Crystals of space group C2/c compared by maximum atomic spin moment, band gap on the k-point mesh and volume per atom

For this exercise we calculated the maximum atomic spin moment, band gap on the k-point mesh and volume per atom of 12 crystals of space group C2/c with PBE+U, using VASP, and collected the results in the table. Gaps under 0.1 eV are given as zero. The mean atomic mass is included for comparison. It is taken from the formula and does not depend on the calculations.

```
crystal      mean atomic mass (u)  max. spin moment of an atom (μB)  gap on the k-point mesh (eV)  volume per atom (Å³)
NiHgAs2O7                    47.4                               1.8                           1.8                  15.1
YVRu2O7                      41.3                               1.9                           0.0                  11.3
CrOsO5                       46.0                               2.0                           0.0                  16.0
Li2CrO3                      19.0                               2.1                           1.8                  10.3
CsCoCuF5                     43.8                               2.8                           0.9                  16.6
Li4VMnO6                     19.1                               3.1                           1.4                   8.8
Li2MnP2O8                    19.9                               3.2                           1.0                  11.7
CaMnAgF6                     35.2                               3.9                           0.8                  15.0
LiMn3Zn2O8                   30.8                               3.9                           0.4                  10.5
MnFeSb2O6                    45.0                               4.3                           0.6                  13.0
MnAl4O7                      22.9                               4.6                           3.2                  12.1
GdFe2Ni6Si3                  58.8                               6.9                           0.0                  12.5
```

No crystal in the table exceeds GdFe2Ni6Si3 in maximum atomic spin moment (6.9 μB), and none falls below NiHgAs2O7 (1.8 μB). The maximum atomic spin moment does not follow the volume per atom in any recognisable way in this set. NiHgAs2O7 (15.1 Å³) and CaMnAgF6 (15.0 Å³) are close in volume per atom, yet they stand well apart in maximum atomic spin moment, at 1.8 μB and 3.9 μB.